**Films with (11-20) faces: electron affinity, ionisation energy and band gap**

We report calculated electron affinity, ionisation energy and band gap for 11 films with (11-20) faces. Calculations used r2SCAN in the unnamed plane-wave code. Crystal structures were relaxed beforehand with PBE.

| crystal | crystal structure | film | electron affinity (eV) | ionisation energy (eV) | band gap (eV) |
|---|---|---|---|---|---|
| MgTiO3(11-20) | R-3 | 5.1 Å | 3.563 | 7.1 | 3.6 |
| CdPbSeS(11-20) | R3m | 6.3 Å | 3.634 | 5.6 | 2.0 |
| GaInN2(11-20) | R3m | 6.8 Å | 4.507 | 5.6 | 1.0 |
| GaInAs2(11-20) | R3m | 4.2 Å | 3.605 | 5.4 | 1.8 |
| Ge2Sn(11-20) | P-3m1 | 4.3 Å, H-capped | 3.347 | 5.1 | 1.8 |
| Pb4TeSeS2(11-20) | R3m | 4.4 Å | 3.159 | 5.0 | 1.9 |
| Ga2SbAs(11-20) | R3m | 8.5 Å | 3.946 | 5.0 | 1.0 |
| In2SbP(11-20) | P3m1 | 13.3 Å | 4.144 | 4.9 | 0.7 |
| GeSn(11-20) | R-3m | 8.8 Å, H-capped | 4.191 | 4.7 | 0.5 |
| NaFeO2(11-20) | R-3m | 6.1 Å | 1.797 | 2.6 | 0.8 |
| Cs4PBr(11-20) | R-3m | 12.5 Å | 1.521 | 1.8 | 0.3 |

In most cases the band gap is larger where the ionisation energy is higher. GaInN2(11-20) deviates from this trend: its ionisation energy (5.6 eV) exceeds that of Pb4TeSeS2(11-20) (5.0 eV), yet its band gap (1.0 eV) is smaller than that of Pb4TeSeS2(11-20) (1.9 eV). The ionisation energy ranges from 1.8 eV for Cs4PBr(11-20) to 7.1 eV for MgTiO3(11-20).